**Results for sheets that contain zirconium: energy above the bulk and band gap**

Below are 11 sheets that contain zirconium with their energy above the bulk and band gap, each calculated with r2SCAN+D3(BJ) using GPAW.

```
crystal               form  energy above the bulk (J/m²)  band gap (eV)
ZrHf2TiBr4N4      2 layers                         0.257           1.49
ZrSn3S8       single layer                         0.295           1.14
ZrTe5         single layer                         0.279           0.00
ZrHf3Se8          2 layers                         0.361           0.84
ZrNbTe2S2         2 layers                         0.442           0.00
Zr2TiSe6      single layer                         0.367           0.39
Zr4Te5Se3     single layer                         0.346           0.00
Zr2HfSe6      single layer                         0.341           0.89
ZrMo2O8       single layer                         0.474           3.67
ZrHfTaS6          2 layers                         0.392           0.00
ZrSnSe4       single layer                         0.316           0.00
```

Knowing the energy above the bulk of a crystal here tells you little about its band gap. Averaged over the 3 crystals that contain tellurium, the band gap is 0.00 eV. For the rest of the table it is 1.05 eV.